A table of formation energy, Fermi velocity, density of states near the Fermi level and density for crystals that contain copper

We calculated the formation energy, Fermi velocity, density of states near the Fermi level and density of 11 crystals that contain copper with PBEsol in SIESTA and list the results below.

```
crystal  structure  formation energy (eV/atom)  mean Fermi velocity (×10⁵ m/s)  DOS within 0.2 eV of the Fermi level (states/eV per atom)  density (g/cm³)
CuRh     CsCl type                        0.21                             3.1                                                       1.44             11.0
InCoCu        P3m1                        0.30                             2.6                                                       1.03              9.4
Nb3Cu         Cmmm                        0.04                             4.3                                                       0.80              8.8
ZnCuO2        P3m1                       -0.94                             2.2                                                       0.68              5.8
CoCuSn2      P-3m1                        0.02                             5.2                                                       0.67              8.5
YCu      CsCl type                       -0.19                             6.0                                                       0.56              6.4
InCuO2        P3m1                       -0.90                             1.9                                                       0.42              6.3
NiCuSn2      P-3m1                       -0.10                             8.4                                                       0.40              8.5
Al2CuRu     P4/mmm                       -0.48                             6.5                                                       0.30              6.9
LiZnCu2    Heusler                       -0.09                            11.3                                                       0.28              7.0
CuAg        P4/nmm                        0.07                            11.2                                                       0.27             10.1
```

No crystal in the table exceeds CuRh in density, at 11.0 g/cm³, and none falls below ZnCuO2, at 5.8 g/cm³. Ordered by formation energy, the crystals fall roughly into the same order of density. Compared with CuRh, InCoCu has a higher formation energy (0.30 eV/atom against 0.21 eV/atom) but a lower density (9.4 g/cm³ against 11.0 g/cm³), contrary to the trend.